Calculated volume per atom and density for crystals of two elements

The values in the following table are the volume per atom and density of 8 crystals of two elements. I obtained them from HSE06 calculations carried out in VASP 6.6.1. The column of mean atomic mass needs no calculation, since the formula fixes it.

```
crystal               mean atomic mass (u)  volume per atom (Å³)  density (g/cm³)
HfC (rock salt)                         95                  12.4            12.78
HgS (zinc blende)                      116                  26.2             7.38
SnSe (CsCl type)                        99                  24.6             6.67
ZrB2 (P6/mmm)                           38                  10.2             6.15
CuI (zinc blende)                       95                  28.3             5.58
AlIn (P6/mmm)                           71                  22.6             5.20
ZnSe (zinc blende)                      72                  23.2             5.17
Mg2Si (antifluorite)                    26                  21.1             2.01
```

I see a general tendency for the density to be higher in crystals whose mean atomic mass is higher. ZnSe has a higher mean atomic mass than ZrB2 (72 u against 38 u), yet its density is lower: 5.17 g/cm³ against 6.15 g/cm³. Although the atoms of ZnSe are heavier than those of ZrB2, each occupies 23.2 Å³ against 10.2 Å³. That is why ZnSe is the less dense crystal. The density ranges from 2.01 g/cm³ for Mg2Si to 12.78 g/cm³ for HfC.